Calculated net spin moment per atom and density of states near the Fermi level of crystals of three elements

For 12 crystals of three elements, the net spin moment per atom and density of states near the Fermi level were calculated with AM05, using VASP, and are collected in the table below. All crystal structures had first been relaxed with PBE, and the calculations start from these. The mean atomic mass in the table is fixed by the formula of each crystal, so no calculation is needed for it.

| crystal | structure | mean atomic mass (u) | net moment per atom (μB) | DOS within 0.2 eV of the Fermi level (states/eV per atom) |
|---|---|---|---|---|
| TiIn3N4 | Pm-3m | 56.04 | 0.11 | 0.33 |
| SrRuO3 | Imma | 47.34 | 0.37 | 0.52 |
| TiVO4 | Imm2 | 27.13 | 0.16 | 0.52 |
| Al2CoNi | P4/mmm | 42.90 | 0.12 | 0.54 |
| NbRuO4 | Cmmm | 43.00 | 0.14 | 0.64 |
| NbRuO4 | I-4m2 | 43.00 | 0.10 | 0.66 |
| ZnCuO2 | Pmc2_1 | 40.23 | 0.23 | 0.77 |
| TiFeS2 | P-3m1 | 41.96 | 0.55 | 0.80 |
| Mn3Fe3Sn2 | P-6m2 | 71.22 | 1.54 | 0.96 |
| Fe5CuRh4 | P4/m | 75.44 | 1.95 | 0.99 |
| CoNiPt2 | Pmmm | 126.95 | 0.84 | 1.21 |
| MnFeNi2 | C2/m | 57.04 | 1.39 | 1.56 |

No crystal in the table has a net spin moment per atom above that of Fe5CuRh4, which is 1.95 μB, and none has one below that of NbRuO4 (I-4m2), which is 0.10 μB. As a tendency, a larger net spin moment per atom goes with a higher density of states near the Fermi level. A few crystals may depart from it.

Not every pair follows the tendency. SrRuO3 has the larger net spin moment per atom (0.37 μB, compared with 0.10 μB for NbRuO4 (I-4m2)), yet its density of states near the Fermi level is lower (0.52 states/eV per atom, compared with 0.66 states/eV per atom). Another case is Mn3Fe3Sn2 against CoNiPt2. With 1.54 μB, Mn3Fe3Sn2 has a larger net spin moment per atom than CoNiPt2, which has 0.84 μB. Even so, the density of states near the Fermi level of Mn3Fe3Sn2, 0.96 states/eV per atom, is lower than that of CoNiPt2, 1.21 states/eV per atom.